Each of the 10 crystals that contain niobium below appears with its formation energy, volume per atom and density, computed with PBEsol in GPAW 26.7.0.

\begin{tabular}{lrrrr}
\hline
crystal & structure & formation energy (eV/atom) & volume per atom (Å³) & density (g/cm³) \\
\hline
NbW3 & Cu3Au type & 0.4993 & 16.47 & 16.2 \\
Nb3Pb & Cu3Au type & 0.1254 & 18.58 & 10.9 \\
TaNbGe & P3m1 & 0.0137 & 17.77 & 10.8 \\
TiNbV2Se8 & Cmm2 & -0.6945 & 21.15 & 5.7 \\
Ti4Ta2NbMoC8 & Pm & -0.7220 & 10.36 & 8.4 \\
NbMoN2 & P4/mmm & -0.7280 & 10.15 & 8.9 \\
TaNbSe3 & Pm & -0.8658 & 19.42 & 8.7 \\
Li2Nb3TeS6 & Amm2 & -1.1968 & 19.14 & 4.4 \\
Nb4VN5 & P-6m2 & -1.3207 & 10.20 & 8.0 \\
Ba2NbSnO6 & I4/m & -2.5683 & 14.65 & 6.6 \\
\hline
\end{tabular}

For density, the extremes are NbW3 with 16.2 g/cm³ and Li2Nb3TeS6 with 4.4 g/cm³. Crystals with a higher formation energy mostly have a higher density as well. One case against the tendency: TiNbV2Se8, with a higher formation energy than TaNbSe3 (−0.6945 eV/atom against −0.8658 eV/atom), has a density of 5.7 g/cm³, which is lower than the 8.7 g/cm³ of TaNbSe3.